Density of states near the Fermi level and work function for a set of films with (101) faces

The table lists density of states near the Fermi level and work function for 6 films with (101) faces, calculated with vdW-DF2 in SIESTA. The crystal structures were relaxed with PBEsol beforehand.

\begin{tabular}{lrrrr}
\hline
crystal & crystal structure & film & DOS within 0.2 eV of the Fermi level (states/eV per atom) & work function (eV) \\
\hline
NbMnIr2(101) & – & 9 Å, Mn at the surface & 0.9 & 4.34 \\
TaNbIr2(101) & – & 9 Å, Ta at the surface & 0.8 & 4.42 \\
NbVIr2(101) & – & 9 Å, V at the surface & 1.0 & 4.33 \\
Ni2B(101) & I4/mcm & 8.0 Å & 0.6 & 4.89 \\
CuO(101) & P4\_2/mmc & 5.0 Å & 0.6 & 5.96 \\
NbIr(101) & – & 9 Å, Nb at the surface & 0.9 & 4.34 \\
\hline
\end{tabular}

Where the density of states near the Fermi level is higher, the work function is usually smaller.